### Calculated distance to the site's neighbours, change in volume per atom and gap between filled and empty levels of aluminium-doped crystals that contain nitrogen

Calculations with PBEsol in Quantum ESPRESSO provided the distance to the site's neighbours, change in volume per atom and gap between filled and empty levels of 10 aluminium-doped crystals that contain nitrogen, which are summarized in the table below.

| crystal | crystal structure | defect | mean distance to neighbours (Å) | change in volume (%) | gap between filled and empty levels (eV) |
|---|---|---|---|---|---|
| GaN | wurtzite | Al-doped, cell of 36 atoms | 1.900 | -0.402 | 2.020 |
| Sc2InN3 | Immm | Al-doped, cell of 30 atoms | 2.153 | -1.448 | 1.211 |
| Sc3InN4 | P2/c | Al-doped, cell of 32 atoms | 2.187 | -2.024 | 0.851 |
| Sc4InN5 | I4/m | Al-doped, cell of 40 atoms | 2.168 | -1.673 | 0.785 |
| Ga2InN3 | P6_3mc | Al-doped, cell of 36 atoms | 1.933 | -0.420 | 0.648 |
| GaIn3N4 | Pm | Al-doped, cell of 32 atoms | 1.939 | -0.529 | 0.105 |
| In6As5N | P31m | Al-doped, cell of 36 atoms | 1.893 | -1.434 | 0.000 |
| Si3Ge3N8 | P-6 | Al-doped, cell of 28 atoms | 1.844 | 1.750 | 0.000 |
| Si2GeN4 | I-42d | Al-doped, cell of 28 atoms | 1.859 | 1.575 | 0.000 |
| SiN2 | Pa-3 | Al-doped, cell of 24 atoms | 1.969 | 1.875 | 0.000 |

The change in volume per atom and the distance to the site's neighbours tend to move in opposite directions: a larger change in volume per atom usually comes with a smaller distance to the site's neighbours. An exception is found in Al-doped SiN2 and Al-doped In6As5N. The change in volume per atom is 1.875 % for Al-doped SiN2 and -1.434 % for Al-doped In6As5N, so Al-doped SiN2 has the larger change in volume per atom, while its distance to the site's neighbours, 1.969 Å, is larger than that of Al-doped In6As5N, 1.893 Å. Among the entries, 3 contain scandium. Their mean distance to the site's neighbours is 2.169 Å, compared with 1.905 Å for the rest.